The data set covers 6 bismuth-doped crystals that contain carbon. For each of them the table gives the change in volume per atom and maximum gap near the Fermi level, calculated with PBEsol in GPAW.

\begin{tabular}{lrrrr}
\hline
crystal & crystal structure & defect & change in volume (\%) & max. gap near the Fermi level (eV) \\
\hline
GeC & P6\_3mc & Bi-doped, −2\% biaxial strain in the (0001) plane, cell of 32 atoms & 1.861 & 0.957 \\
TiSiC2 & P3m1 & Bi-doped, cell of 36 atoms & 2.194 & 0.836 \\
Si4SnC5 & P3m1 & Bi-doped, cell of 40 atoms & 1.063 & 0.609 \\
SiSnC2 & P3m1 & Bi-doped, cell of 36 atoms & 1.031 & 0.671 \\
SiC & R3m & Bi-doped, +2\% biaxial strain in the (111) plane, cell of 32 atoms & 1.263 & 1.271 \\
Si3Sn2C5 & R3m & Bi-doped, cell of 30 atoms & 3.820 & 0.338 \\
\hline
\end{tabular}

Across this table, the maximum gap near the Fermi level shows no clear dependence on the change in volume per atom. I find the largest change in volume per atom for Bi-doped Si3Sn2C5 (3.820 %) and the smallest change in volume per atom for Bi-doped SiSnC2 (1.031 %).